For 10 point defects in crystals that contain sodium, the table gives the maximum atomic spin moment and gap between filled and empty levels as calculated with PBE in VASP.

| crystal | crystal structure | defect | max. spin moment of an atom (μB) | gap between filled and empty levels (eV) |
|---|---|---|---|---|
| NaSb3F10 | P6_3 | Cu interstitial, cell of 29 atoms | 0.166 | 0.20 |
| Na3SbSe3 | P2_13 | Sb vacancy, cell of 27 atoms | 0.192 | 0.16 |
| Na3VH6O7 | R3 | Na vacancy, cell of 33 atoms | 0.212 | 0.00 |
| NaMgBO3 | C2/c | 16.7% Ge | 0.309 | 0.67 |
| NaLiC2 | C2 | H interstitial, cell of 25 atoms | 0.311 | 1.37 |
| K2NaCl3 | P-3m1 | Hg-doped, cell of 24 atoms | 0.386 | 0.06 |
| NaLiNb2O6 | R3 | Li-on-Nb antisite (site 2 of 2), cell of 40 atoms | 0.667 | 0.00 |
| NaCo5O3F5 | Cm | O vacancy (site 3 of 3), cell of 27 atoms | 2.622 | 0.00 |
| Na2CoSnO4 | C2/m | Sn vacancy, cell of 31 atoms | 2.865 | 0.08 |
| Na4Li2MnCl8 | I4/mmm | Li-on-Na antisite, cell of 30 atoms | 4.456 | 2.47 |

The gap between filled and empty levels and the maximum atomic spin moment show no clear relation in this table. Averaged over the 3 crystals that contain lithium, the gap between filled and empty levels is 1.28 eV. The remaining crystals average 0.17 eV.